# Results for crystals of space group Pmmm that contain platinum: Poisson's ratio, mean nearest-neighbour distance and Debye temperature

The table below gives the Poisson's ratio, mean nearest-neighbour distance and Debye temperature of 10 crystals of space group Pmmm that contain platinum, as calculated with MACE-MPA-0 in MACE 0.3.16.

| crystal | Poisson's ratio | mean nearest-neighbour distance (Å) | elastic Debye temperature (K) |
|---|---|---|---|
| Hf2GaPt | 0.35 | 2.9123 | 231.4 |
| Mn2GaPt | 0.29 | 2.6922 | 330.3 |
| FePdPt2 | 0.32 | 2.7610 | 331.8 |
| MnFePdPt | 0.32 | 2.6848 | 336.7 |
| CoAgPtRu | 0.31 | 2.7057 | 338.5 |
| Fe2PdPt | 0.31 | 2.6931 | 354.6 |
| MnFe2Ni2Pt3 | 0.29 | 2.6472 | 360.6 |
| Fe3Ni5PdPt3 | 0.32 | 2.5649 | 379.0 |
| TiCoPtRu | 0.29 | 2.6612 | 409.0 |
| MnFeCo5Pt | 0.30 | 2.4931 | 411.7 |

Of all crystals listed, MnFeCo5Pt has the highest Debye temperature, at 411.7 K, and Hf2GaPt the lowest, at 231.4 K. The Debye temperature and the mean nearest-neighbour distance broadly run in opposite directions: the crystals with a higher Debye temperature mostly have a smaller mean nearest-neighbour distance. An exception is seen with CoAgPtRu and Mn2GaPt: CoAgPtRu has the higher Debye temperature (338.5 K against 330.3 K), yet its mean nearest-neighbour distance (2.7057 Å) is larger than that of Mn2GaPt (2.6922 Å). The mean Debye temperature is 386.4 K among the 3 crystals that contain cobalt and 332.1 K among the others.